## Results for crystals that contain niobium: densities of states near the Fermi level

For 10 crystals that contain niobium, the table gives the densities of states near the Fermi level as calculated with RPBE in SIESTA. Before these calculations, the structures were relaxed with r2SCAN. The mean atomic mass requires no calculation of the crystal. It follows from the formula alone.

| crystal | structure | mean atomic mass (u) | DOS within 0.2 eV of the Fermi level (states/eV per atom) |
|---|---|---|---|
| TaNb2C3 | I4/mmm | 67 | 0.30 |
| TaNbN2 | C2/m | 75 | 0.32 |
| Zr3NbN4 | P-6m2 | 53 | 0.38 |
| TaNb2N3 | I4/mmm | 68 | 0.45 |
| TaNbCN | P3m1 | 75 | 0.52 |
| NbAs | P6_3/mmc | 84 | 0.60 |
| NbP | P6_3/mmc | 62 | 0.72 |
| TaNb2P3 | I4/mmm | 77 | 0.77 |
| Nb2CuIr | Pmm2 | 110 | 0.83 |
| Nb3Ge | Pm-3n | 88 | 1.37 |

The density of states near the Fermi level and the mean atomic mass mostly rise together: crystals with a higher density of states near the Fermi level usually show a higher mean atomic mass. NbP and TaNbN2 depart from this pattern. The density of states near the Fermi level is higher for NbP (0.72 states/eV per atom) than for TaNbN2 (0.32 states/eV per atom), yet the mean atomic mass of NbP, at 62 u, is lower than the 75 u found for TaNbN2. Likewise, Zr3NbN4 has the higher density of states near the Fermi level when compared with TaNb2C3 (0.38 states/eV per atom against 0.30 states/eV per atom), but the mean atomic mass of Zr3NbN4, 53 u, is lower than that of TaNb2C3, 67 u. No crystal here exceeds Nb3Ge in density of states near the Fermi level, and none falls below TaNb2C3. A mean density of states near the Fermi level of 0.42 states/eV per atom is found for the 4 crystals that contain nitrogen, compared with 0.77 states/eV per atom for the rest.